**A survey of crystals of space group Pm by calculated longitudinal speed of sound and volume per atom**

For 6 crystals of space group Pm, the longitudinal speed of sound and volume per atom listed here were calculated with PET-MAD-S 1.6, using UPET.

| crystal | longitudinal speed of sound (km/s) | volume per atom (Å³) |
|---|---|---|
| Ti2TaNbSi8 | 6.863 | 14.4 |
| AlGaIn2P4 | 5.503 | 22.9 |
| TiW3Ge8 | 5.291 | 15.8 |
| Ga2In2SbN3 | 4.763 | 16.4 |
| Ga2In2SbP3 | 4.627 | 24.8 |
| Ga2In2SbAs3 | 4.107 | 26.9 |

Crystals with a larger volume per atom mostly have a lower longitudinal speed of sound. For AlGaIn2P4, the volume per atom of 22.9 Å³ exceeds the 15.8 Å³ of TiW3Ge8, yet its longitudinal speed of sound is higher, 5.503 km/s against 5.291 km/s, contrary to the trend. Averaged over the 3 crystals that contain antimony, the longitudinal speed of sound comes to 4.499 km/s, while the others average 5.886 km/s. At the top of the range in longitudinal speed of sound stands Ti2TaNbSi8 with 6.863 km/s, while Ga2In2SbAs3, with 4.107 km/s, sits at the bottom. Going down the group in the series Ga2In2SbN3 4.763 km/s, Ga2In2SbP3 4.627 km/s, Ga2In2SbAs3 4.107 km/s, the longitudinal speed of sound decreases throughout.